Computed densities for crystals of two elements

We calculated the densities of 6 crystals of two elements with PBE+D3M(BJ), using GPAW, and collected the results in the table below. Unlike the other columns, the mean atomic mass needs no calculation. The formula gives it.

```
crystal    structure  density (g/cm³)  mean atomic mass (u)
NaCl       CsCl type            2.687                    29
WS2         P6_3/mmc            8.519                    83
TiSe       CsCl type            7.339                    63
MgSe     zinc blende            3.465                    52
PdTe       NiAs type            9.923                   117
TiSi2         P6/mmm            4.559                    35
```

There is a clear tendency here. Where the density is higher, the mean atomic mass is usually higher too. Compare TiSi2 and MgSe. The density is 4.559 g/cm³ for TiSi2 and 3.465 g/cm³ for MgSe, so TiSi2 has the higher density. Still, its mean atomic mass of 35 u is lower than the 52 u of MgSe. Why is MgSe less dense than TiSi2 when its atoms are heavier? Each atom in MgSe occupies 24.8 Å³, against 12.6 Å³ in TiSi2, and that outweighs the extra mass. PdTe has the highest density in the table, at 9.923 g/cm³. NaCl has the lowest density, at 2.687 g/cm³.